Here are the band gaps of 11 crystals that contain phosphorus, as obtained from HSE06@PBE calculations with GPAW. These runs start from structures that had already been relaxed with PBEsol. The calculations do not produce the mean atomic mass. It is taken from the formula.

```
crystal,mean atomic mass (u),band gap (eV)
BPO4 (P3_121),18,9.260
Na4HgP2 (R-3m),51,1.602
Al4Ga3As5P2 (Cm),54,2.071
SrAgP (P6_3/mmc),75,1.007
NaInPI (R3m),74,1.419
TaNbP2O10 (P4mm),35,5.274
AlInAsP (I2_12_12_1),62,1.982
Al5SbAs3P (Cm),51,1.354
BaNaP (P-62m),64,1.560
Cs2Zr2Au2PN3 (Fmm2),92,1.238
LaPO4 (I4_1/amd),39,7.868
```

- BPO4 has the largest band gap in the table at 9.260 eV, and SrAgP the smallest band gap at 1.007 eV.
- The band gap and the mean atomic mass tend to move in opposite directions in this table.
- AlInAsP has a larger band gap than Al5SbAs3P (1.982 eV vs. 1.354 eV), yet the mean atomic mass of AlInAsP is higher: 62 u vs. 51 u.
- Averaged over the 3 entries that contain oxygen, the band gap is 7.467 eV. The remaining crystals average 1.529 eV.